## Table of calculated lattice parameter c, formation energy and volume per atom: crystals of space group P4/mbm that contain fluorine

We calculate the lattice parameter c, formation energy and volume per atom of 8 crystals of space group P4/mbm that contain fluorine with r2SCAN, using VASP 6.6.1, and collect the values in the table below.

| crystal | c (Å) | formation energy (eV/atom) | volume per atom (Å³) |
|---|---|---|---|
| Cs3PtF5 | 6.6239 | −2.4532 | 23.032 |
| Cs3PdF5 | 6.6570 | −2.5090 | 22.870 |
| Cs3CuF5 | 6.6191 | −2.5969 | 22.390 |
| Cs3NiF5 | 6.4711 | −2.6263 | 22.093 |
| Tl3GeF7 | 5.9408 | −2.3473 | 17.059 |
| Tl3SiF7 | 5.8748 | −2.6843 | 16.412 |
| K3SiF7 | 5.5207 | −3.3309 | 14.530 |
| RbAlF4 | 6.2898 | −3.6787 | 13.649 |

Of all entries, Cs3PdF5 reaches the largest lattice parameter c (6.6570 Å), while K3SiF7 shows the smallest (5.5207 Å). In general, the lattice parameter c rises with the volume per atom, although not in every case. Counter to this tendency, the lattice parameter c of Tl3SiF7 (5.8748 Å) is smaller than that of RbAlF4 (6.2898 Å), even though the volume per atom of Tl3SiF7 is larger (16.412 Å³ vs 13.649 Å³). Among the 4 crystals that contain caesium, the mean lattice parameter c is 6.5928 Å, against 5.9065 Å for all other entries. Replacing one element by the next heavier one in its group gives no steady trend in the lattice parameter c: Cs3NiF5 6.4711 Å, Cs3PdF5 6.6570 Å, Cs3PtF5 6.6239 Å.